A table of effective hole mass and formation energy for crystals that contain arsenic

We calculated the effective hole mass and formation energy of 17 crystals that contain arsenic with PBEsol, using Quantum ESPRESSO, and collected the results in the table below.

```
crystal       structure  hole mass (mₑ)  formation energy (eV/atom)
Al2GaAsP2            Cm           0.253                       -0.47
Al3GaInAs5           Pm           0.161                       -0.35
Ga6As5P            P3m1           0.092                       -0.32
Cs4MnAs2Cl12       R-3m           1.352                       -1.44
Ga5SbAs2P2           Cm           0.104                       -0.29
Ga5As2P3             Cm           0.157                       -0.36
Mg6AsP2Br3          R32           0.544                       -0.78
Al5As3P2           Imm2           0.308                       -0.49
Mg6As2PBr3          R32           0.492                       -0.78
Ga5As3P2            R3m           0.130                       -0.34
Al8As5P3           Amm2           0.287                       -0.49
LiAsSe2              Cm           0.253                       -0.56
Al6AsP5            C222           0.321                       -0.55
Al3Ga3AsP5           Cm           0.253                       -0.47
Au6AsPS6             R3           0.899                       -0.05
Ga5As2P3            R3m           0.154                       -0.36
Al3In2As5           R3m           0.130                       -0.32
```

By formation energy, Au6AsPS6 comes out on top with -0.05 eV/atom and Cs4MnAs2Cl12 at the bottom with -1.44 eV/atom. On the whole, the formation energy drops as the effective hole mass rises, though not in every case. Compare Au6AsPS6 and Al2GaAsP2. The effective hole mass is 0.899 mₑ for Au6AsPS6 and 0.253 mₑ for Al2GaAsP2, so Au6AsPS6 has the larger effective hole mass. Still, its formation energy of -0.05 eV/atom is higher than the -0.47 eV/atom of Al2GaAsP2.